The table lists the maximum zone-centre phonon frequency without LO shift, minimum optical phonon frequency and density of 9 crystals that contain vanadium, calculated with PET-OMat-S in UPET.

```
crystal,"max. phonon at Γ, no LO shift (cm⁻¹)",min. optical phonon at Γ (cm⁻¹),density (g/cm³)
SrVSb2 (I4/mmm),235,-47.3,5.82
Hf2Ti2VSi3 (Pm),398,101.4,7.38
ScV2BrN2 (P-6m2),500,111.5,5.31
Na2VF6 (C2/m),588,-70.8,2.61
VPb2SbO6 (P4/mmm),649,-73.2,8.51
ZrVN2 (P-6m2),665,180.9,6.85
VWO5 (Pmm2),701,39.9,5.60
Na6VWO8 (P2),733,-270.0,4.25
V4Mn4N (Imm2),757,131.7,7.12
```

For the crystals listed, the maximum zone-centre phonon frequency without LO shift shows no clear dependence on the density. Of the crystals listed, V4Mn4N has the highest maximum zone-centre phonon frequency without LO shift, at 757 cm⁻¹, and SrVSb2 the lowest, at 235 cm⁻¹.

A negative value in the phonon frequency table is to be read as an imaginary frequency. It shows that the structure cannot be regarded as stable in this form.